Maximum zone-centre phonon frequency without LO shift, minimum optical phonon frequency and mean nearest-neighbour distance for crystals that contain titanium

Calculated values of maximum zone-centre phonon frequency without LO shift, minimum optical phonon frequency and mean nearest-neighbour distance follow for 13 crystals that contain titanium. Method: PET-OMat-S. Program: UPET.

| crystal | structure | max. phonon at Γ, no LO shift (cm⁻¹) | min. optical phonon at Γ (cm⁻¹) | mean nearest-neighbour distance (Å) |
|---|---|---|---|---|
| Ti3Sn | Fm-3m | 243.0 | 158.51 | 2.8613 |
| ZrTi2N3 | C2/m | 619.0 | 142.71 | 2.1482 |
| Hf2TiCN2 | Imm2 | 628.4 | 135.01 | 2.2177 |
| TiVGe | P4/nmm | 305.9 | 117.65 | 2.5892 |
| LaTiAl4 | P6/mmm | 361.9 | 116.35 | 2.7651 |
| ZrHfTi2N4 | P4/mmm | 588.1 | 111.87 | 2.1988 |
| Ti3VWC5 | R3m | 686.8 | 87.36 | 2.1444 |
| TiMoSiC3 | P3m1 | 750.5 | 86.30 | 1.9587 |
| Ti3NbAl6Ni2 | P2/m | 368.8 | 80.26 | 2.5801 |
| Zr3TiZnAl3 | Pm | 305.9 | 71.11 | 2.8917 |
| Ti4CoPt3Si8 | Pm | 435.0 | 60.29 | 2.4325 |
| TiV3Co8 | P-4m2 | 393.9 | -70.07 | 2.4199 |
| TiNb5Ru7W | Amm2 | 256.0 | -70.20 | 2.6467 |

- The smallest mean nearest-neighbour distance is that of TiMoSiC3, 1.9587 Å. The largest is that of Zr3TiZnAl3, 2.8917 Å.
- As a rule, though with exceptions, a crystal with a larger mean nearest-neighbour distance here has a lower maximum zone-centre phonon frequency without LO shift.
- LaTiAl4 goes against this. Its mean nearest-neighbour distance is larger than that of TiVGe (2.7651 Å against 2.5892 Å), yet its maximum zone-centre phonon frequency without LO shift is higher (361.9 cm⁻¹ against 305.9 cm⁻¹).

Imaginary frequencies are given as negative numbers in the table. One such value is enough to show the structure is unstable in this form. Not all of these crystals need be possible to make. Some of them exist only on paper, and calculations like these cannot tell which.